Listed are 9 crystals that contain antimony. For each, density and minimum optical phonon frequency were calculated with WC, using SIESTA.

| crystal | density (g/cm³) | min. optical phonon at Γ (cm⁻¹) |
|---|---|---|
| Ga4SbP3 (Amm2) | 4.55 | 40.23 |
| Li2CuSb (F-43m) | 5.29 | 138.64 |
| Ba2BiSbO6 (R-3) | 7.31 | 16.75 |
| Ga4SbAs3 (Amm2) | 5.28 | 46.93 |
| CaLiSb (P4/nmm) | 3.81 | 79.22 |
| GaIn3Sb4 (Pmm2) | 5.56 | 34.92 |
| LiAgSnSb2 (P-4m2) | 5.74 | 29.74 |
| CuSbSeO (R3m) | 6.22 | 41.58 |
| GaIn2SbAs2 (Imm2) | 5.48 | 50.04 |

Minimum optical phonon frequency: maximum 138.64 cm⁻¹ for Li2CuSb, minimum 16.75 cm⁻¹ for Ba2BiSbO6. A higher density mostly goes with a lower minimum optical phonon frequency. GaIn2SbAs2 departs from the tendency relative to Ga4SbP3: density 5.48 g/cm³ against 4.55 g/cm³, minimum optical phonon frequency 50.04 cm⁻¹ against 40.23 cm⁻¹. Its minimum optical phonon frequency is thus higher although its density is higher.